The densities of states near the Fermi level given below for 14 crystals that contain gallium were obtained from PBEsol calculations performed with Elk. The atomic positions and cell parameters used were those obtained from a previous PBE relaxation. The mean atomic mass requires no calculation, being determined by the composition of each crystal.

```
crystal               DOS within 0.2 eV of the Fermi level (states/eV per atom)  mean atomic mass (u)
GaInSbP (R3m)                                                             0.157                 84.32
CaGa2 (P6_3/mmc)                                                          0.145                 59.84
Cr4AlGaC2 (P-6m2)                                                         0.845                 41.09
LiGa2Ag (Heusler)                                                         0.309                 63.56
GaSn (NiAs type)                                                          0.440                 94.22
GaCo (CsCl type)                                                          0.636                 64.33
NbGa3 (I4/mmm)                                                            0.169                 75.52
Ga2Pt (antifluorite)                                                      0.418                111.51
AlGa (P4/mmm)                                                             0.395                 48.35
GaAs (rock salt)                                                          0.575                 72.32
SrGa2In2 (Imm2)                                                           0.309                 91.34
GaH2F (P4/mmm)                                                            0.064                 22.68
GaSb (P4/mmm)                                                             0.475                 95.74
Ga3Ni2 (P-3m1)                                                            0.286                 65.31
```

- No clear relation between the mean atomic mass and the density of states near the Fermi level is apparent in this table.
- Although the mean atomic mass is nearly identical for LiGa2Ag (63.56 u) and GaCo (64.33 u), their densities of states near the Fermi level differ markedly, at 0.309 states/eV per atom and 0.636 states/eV per atom.
- Across the table, the density of states near the Fermi level is highest for Cr4AlGaC2 (0.845 states/eV per atom) and lowest for GaH2F (0.064 states/eV per atom).